**Calculated density and lattice parameter a of crystals with the antifluorite structure that contain silicon**

We calculated the density and lattice parameter a of 9 crystals with the antifluorite structure that contain silicon with PBEsol, using Quantum ESPRESSO 7.5, and list them in the following table. The mean atomic mass is not a calculated result but follows from the chemical formula.

| crystal | mean atomic mass (u) | density (g/cm³) | a (Å) |
|---|---|---|---|
| Pt2Si | 139.41 | 15.23 | 5.6715 |
| Pd2Si | 80.31 | 8.84 | 5.6573 |
| Ni2Si | 48.49 | 6.66 | 5.2543 |
| Si2Sn | 58.29 | 4.28 | 6.4726 |
| Ba2Si | 100.92 | 4.19 | 7.8322 |
| Sr2Si | 67.78 | 3.15 | 7.5392 |
| Be2Si | 15.37 | 2.11 | 5.2571 |
| Ca2Si | 36.08 | 2.02 | 7.0901 |
| Mg2Si | 25.56 | 2.01 | 6.3240 |

Pt2Si has the highest density (15.23 g/cm³) and Mg2Si the lowest density (2.01 g/cm³). Crystals with a higher density tend to have a higher mean atomic mass as well. The trend does not hold for Ni2Si and Ba2Si, among others: Ni2Si has the higher density of the two (6.66 g/cm³ against 4.19 g/cm³) but a lower mean atomic mass (48.49 u against 100.92 u). The lower density of Ba2Si comes from the space its atoms occupy: 40.038 Å³ per atom, against 12.088 Å³ for Ni2Si. This outweighs their greater mass. The series Be2Si 2.11 g/cm³, Mg2Si 2.01 g/cm³, Ca2Si 2.02 g/cm³, Sr2Si 3.15 g/cm³, Ba2Si 4.19 g/cm³ shows no steady trend in density as the element moves down its group.